Chromium vacancies: defect formation energy and density of states near the Fermi level

I ran r2SCAN calculations in VASP for 8 chromium vacancies. The table gives the resulting defect formation energy and density of states near the Fermi level for each of them.

\begin{tabular}{lrrrr}
\hline
crystal & crystal structure & defect & defect formation energy (eV) & DOS within 0.4 eV of the Fermi level (states/eV per atom) \\
\hline
ZrCr2 & cubic Laves & Cr vacancy, cell of 23 atoms & 3.4 & 1.038 \\
HfCr2 & P6\_3/mmc & Cr vacancy (site 1 of 2), cell of 35 atoms & 3.5 & 0.923 \\
Cr & bcc & Cr vacancy, cell of 31 atoms & 3.2 & 0.691 \\
CrB & Cmcm & Cr vacancy, cell of 23 atoms & 2.2 & 0.588 \\
Nb2Cr2CN & P2\_1/m & Cr vacancy (next to 1 C), cell of 23 atoms & 3.0 & 0.456 \\
Ti3CrN4 & P4/mmm & Cr vacancy, cell of 31 atoms & 0.7 & 0.341 \\
CrO2 & P4\_2/mnm & Cr vacancy, cell of 23 atoms & 9.2 & 0.332 \\
Cr2FeS4 & spinel & Cr vacancy, cell of 27 atoms & 3.3 & 0.270 \\
\hline
\end{tabular}

No crystal in the table has a density of states near the Fermi level above that of the Cr vacancy in ZrCr2 (1.038 states/eV per atom) or below that of the Cr vacancy in Cr2FeS4 (0.270 states/eV per atom). I find no clear connection between defect formation energy and density of states near the Fermi level among these crystals.

The defects are neutral, and their energies are given for atoms exchanged with the pure elements.